**Elastic constant C33, elastic constant C12 and formation energy computed for crystals of three elements**

For 11 crystals of three elements, elastic constant C33, elastic constant C12 and formation energy were computed at the SevenNet-0 level with SevenNet, as listed below.

| crystal | C33 (GPa) | C12 (GPa) | formation energy (eV/atom) |
|---|---|---|---|
| Ti2NbN3 (P-3m1) | 322 | 185.7 | −1.51 |
| MnAl3Ni4 (Im-3m) | 154 | 138.3 | −0.49 |
| Co2Ni3Cu3 (P4mm) | 199 | 120.3 | 0.05 |
| GaAgO2 (R-3m) | 342 | 80.2 | −1.26 |
| SiGeSn2 (P3m1) | 82 | 34.0 | 0.10 |
| Ti2Cu3Ag (P3m1) | 131 | 127.7 | 0.08 |
| CoNi2Sn6 (P-3m1) | 105 | 69.3 | −0.16 |
| Ca3MgO4 (P4/mmm) | 203 | 58.5 | −2.85 |
| AgHg2N (P4/mmm) | 72 | 79.0 | 0.88 |
| NiRuSn8 (I-4c2) | 85 | 61.7 | −0.14 |
| PbSb2O6 (P-31m) | 89 | 93.4 | −1.47 |

AgHg2N has the highest formation energy in the table, 0.88 eV/atom, and Ca3MgO4 the lowest, −2.85 eV/atom. A higher elastic constant C33 tends to go with a lower formation energy in this set.

Counterexample: Co2Ni3Cu3, elastic constant C33 199 GPa, formation energy 0.05 eV/atom, against PbSb2O6, elastic constant C33 89 GPa, formation energy −1.47 eV/atom. The elastic constant C33 is higher for Co2Ni3Cu3, the formation energy higher. 3 entries contain oxygen. Their formation energy averages −1.86 eV/atom, compared with −0.15 eV/atom for the others.